## Gap between filled and empty levels and change in volume per atom of indium-doped crystals that contain arsenic: calculated values

Using VASP and PBE, we determined the gap between filled and empty levels and change in volume per atom of 14 indium-doped crystals that contain arsenic. The table summarizes these results.

```
crystal    crystal structure                                                                 defect  gap between filled and empty levels (eV)  change in volume (%)
AlGaSbAs                P3m1                                             In-doped, cell of 36 atoms                                      0.00                 1.105
Ga3SbAs2               I-4m2                                             In-doped, cell of 30 atoms                                      0.00                 1.454
Mg3SbAs                 Pmm2                                             In-doped, cell of 30 atoms                                      0.00                 1.595
MgSnAs2                I-42d                                             In-doped, cell of 32 atoms                                      0.00                -0.014
CdSiAs2                I-42d                                             In-doped, cell of 32 atoms                                      0.00                 1.133
Ga2SbAs                P-4m2                                             In-doped, cell of 32 atoms                                      0.03                 1.357
Ga4As3P                 P3m1                                             In-doped, cell of 32 atoms                                      0.28                 1.514
Sr2TlAsI2              P-6m2  In-doped, +0.75% biaxial strain in the (0001) plane, cell of 24 atoms                                      0.34                -0.057
Al2SbAs                P-4m2                                             In-doped, cell of 32 atoms                                      0.60                 1.248
GaAlAs2                  R3m                                             In-doped, cell of 28 atoms                                      0.67                 1.546
AlGa3AsP3               Amm2                                             In-doped, cell of 32 atoms                                      1.02                 1.554
GaAl3As4                  Pm                                             In-doped, cell of 32 atoms                                      1.08                 1.323
Al3GaAs3P                R3m                                             In-doped, cell of 32 atoms                                      1.19                 1.414
Al4AsP3                  R3m                                             In-doped, cell of 32 atoms                                      1.40                 1.451
```

The crystals In-doped Ga3SbAs2 and In-doped Al4AsP3 had nearly the same change in volume per atom (1.454 % and 1.451 %) but clearly different values of gap between filled and empty levels (0.00 eV and 1.40 eV). No clear relation between the change in volume per atom and the gap between filled and empty levels was found in this table.